Calculated change in volume per atom, gap between filled and empty levels and distance to the site's neighbours of point defects in crystals that contain oxygen

Calculations with r2SCANh in the unnamed plane-wave code were carried out for 7 point defects in crystals that contain oxygen. The table gives the resulting change in volume per atom, gap between filled and empty levels and distance to the site's neighbours.

```
crystal   crystal structure                      defect  change in volume (%)  gap between filled and empty levels (eV)  mean distance to neighbours (Å)
Bi2SeO2              I4/mmm                      10% Ga                 -0.42                                       1.5                            1.890
Mg2VO3                 Immm   N-doped, cell of 36 atoms                 -0.02                                       0.0                            2.083
Sc2Ge2O7               C2/m   S-doped, cell of 33 atoms                  1.87                                       5.1                            2.101
HfO2               P4_2/nmc  Te-doped, cell of 48 atoms                  0.75                                       4.5                            2.144
BaTiO3                 P4mm  Ge-doped, cell of 30 atoms                 11.51                                       1.2                            2.409
PbO2                   Pbcn   S-doped, cell of 24 atoms                  4.64                                       0.3                            2.488
Ca2SnO4                Pbam  As-doped, cell of 28 atoms                  6.42                                       1.2                            2.649
```

For the crystals listed, the distance to the site's neighbours gives no reliable indication of the gap between filled and empty levels. The largest gap between filled and empty levels in the table belongs to S-doped Sc2Ge2O7 (5.1 eV), the smallest to N-doped Mg2VO3 (0.0 eV). With a distance to the site's neighbours of 2.083 Å, N-doped Mg2VO3 is close to S-doped Sc2Ge2O7 (2.101 Å). Their gaps between filled and empty levels, however, are clearly different: 0.0 eV for N-doped Mg2VO3 and 5.1 eV for S-doped Sc2Ge2O7.